**Mean nearest-neighbour distance, band gap and electron affinity for a set of films that contain phosphorus**

Listed below are the mean nearest-neighbour distance, band gap and electron affinity of 15 films that contain phosphorus. None of the values is taken from experiment: each was calculated with PBE, with VASP 6.6.1 used for the runs.

```
crystal              crystal structure                    film  mean nearest-neighbour distance (Å)  band gap (eV)  electron affinity (eV)
BP(110)                              –  10 Å, P at the surface                               1.9329            0.5                    5.07
Al2Ga3AsP4(100)                   Imm2                   5.9 Å                               2.3703            0.5                    4.94
Al4SbAsP2(010)                      Cm                  10.1 Å                               2.4125            0.7                    4.52
In3As2P(110)                         –  13 Å, P at the surface                               2.6225            0.5                    4.49
Al6SbAs4P(010)                      Cm                  12.3 Å                               2.4509            0.9                    4.30
Al3AsP2(100)                    Pmn2_1                   7.9 Å                               2.3667            1.3                    4.30
Al8BiSbAs4P2(11-20)                  –  8 Å, Bi at the surface                               2.4519            0.9                    4.08
AlGaSbP(11-20)                       –  8 Å, Sb at the surface                               2.4356            1.2                    3.88
Al2GaP3(11-20)                    P3m1                   3.9 Å                               2.3015            2.1                    3.75
Al2InAs2P(100)                    Imm2                   4.1 Å                               2.4039            1.9                    3.64
GaInAsP(100)                    Pmn2_1                   4.1 Å                               2.4107            1.7                    3.60
AlBPN(11-20)                      P3m1                   6.3 Å                               1.6988            1.9                    3.39
GaP(0001)                         R-3m                   6.4 Å                               2.2774            1.7                    3.22
Mg3P2(111)                       Pn-3m                   7.0 Å                               2.5251            1.4                    2.91
BaMg2P2(11-20)                   P-3m1                   8.8 Å                               2.6806            1.5                    2.55
```

As a rule, though not without exceptions, the electron affinity is smaller for those crystals whose band gap is larger. Exceptions do occur. For Al2GaP3(11-20), a band gap of 2.1 eV is found together with an electron affinity of 3.75 eV, and for Mg3P2(111), a band gap of 1.4 eV together with an electron affinity of 2.91 eV. Thus Al2GaP3(11-20) has the larger band gap, but its electron affinity is larger.